## A table of crystals that contain palladium with their formation energy, density and mean nearest-neighbour distance

We calculated the formation energy, density and mean nearest-neighbour distance of 11 crystals that contain palladium with SevenNet-l3i5 in SevenNet 0.13.0, and the table collects the results. The mean atomic mass was obtained from the chemical formula rather than from the calculations. Some of the crystals here exist only on paper. Calculations of this type do not decide whether they can be made.

| crystal | formation energy (eV/atom) | density (g/cm³) | mean atomic mass (u) | mean nearest-neighbour distance (Å) |
|---|---|---|---|---|
| Li2Pd3SeO8 (R-3m) | -0.7580 | 5.3 | 38.58 | 1.94 |
| CoPdSi2 (Pmmn) | -0.3355 | 7.3 | 55.38 | 2.36 |
| Ni2Pd2SiGe3 (Pm) | -0.4070 | 8.0 | 72.03 | 2.38 |
| Fe5CuPd2N2 (I4/mmm) | -0.1431 | 8.3 | 58.36 | 2.09 |
| PdRu3Si2Ge2 (Pm) | -0.4591 | 8.6 | 76.38 | 2.45 |
| Fe3Co10Pd (P3m1) | 0.0848 | 9.5 | 61.66 | 2.42 |
| CoNi2Pd (P2/m) | 0.0941 | 9.6 | 70.68 | 2.56 |
| NiPd (P-3m1) | 0.0837 | 10.1 | 82.56 | 2.54 |
| HfNi2PdGe2 (P4mm) | -0.5620 | 10.2 | 91.26 | 2.47 |
| LuPd2Sn (Heusler) | -0.8968 | 11.1 | 126.63 | 2.91 |
| PdPt5 (P-6m2) | 0.0142 | 19.0 | 180.30 | 2.79 |

LuPd2Sn has the largest mean nearest-neighbour distance in the table, 2.91 Å, and Li2Pd3SeO8 the smallest, 1.94 Å. A higher density tends to go with a larger mean nearest-neighbour distance in this table. For HfNi2PdGe2 and CoNi2Pd, the density is 10.2 g/cm³ and 9.6 g/cm³, and the mean nearest-neighbour distance is 2.47 Å and 2.56 Å. Here the crystal with the higher density has the smaller mean nearest-neighbour distance, against the tendency.